Formation energy, minimum direct gap and effective hole mass in crystals of space group C2/m

Here we compare 10 crystals of space group C2/m. We calculate their formation energy, minimum direct gap and effective hole mass with PBE, using GPAW. The formula gives the mean atomic mass directly, independent of the calculations.

\begin{tabular}{lrrrr}
\hline
crystal & formation energy (eV/atom) & mean atomic mass (u) & minimum direct gap (eV) & hole mass (mₑ) \\
\hline
Sr2P2CCl2 & -1.20 & 45.7 & 1.723 & 0.87 \\
Mg3Zn2Cd3S8 & -0.84 & 49.8 & 1.024 & 0.55 \\
LaLuTl2S4 & -1.48 & 106.4 & 1.717 & 0.40 \\
Bi4PBrO4 & -0.87 & 101.1 & 0.426 & 0.57 \\
K2LaLuS4 & -1.88 & 65.0 & 2.526 & 0.66 \\
TlBiSeS & -0.43 & 131.1 & 0.372 & 0.20 \\
LaYCu2O4 & -2.33 & 52.4 & 2.647 & 2.16 \\
V2Zn2O7 & -1.97 & 31.3 & 2.469 & 1.89 \\
Y2Si2O7 & -3.19 & 31.5 & 4.899 & 2.68 \\
NaAu3S2 & -0.24 & 113.0 & 1.128 & 1.85 \\
\hline
\end{tabular}

Of all entries, Y2Si2O7 shows the largest minimum direct gap (4.899 eV), while TlBiSeS shows the smallest minimum direct gap (0.372 eV). On the whole, the crystals with the larger minimum direct gap have the lower formation energy.

Compare NaAu3S2 and Bi4PBrO4. The minimum direct gap of NaAu3S2 is larger, 1.128 eV against 0.426 eV, but its formation energy is higher: -0.24 eV/atom against -0.87 eV/atom. On average, the minimum direct gap is 2.610 eV for the 4 crystals that contain oxygen and 1.415 eV for the others.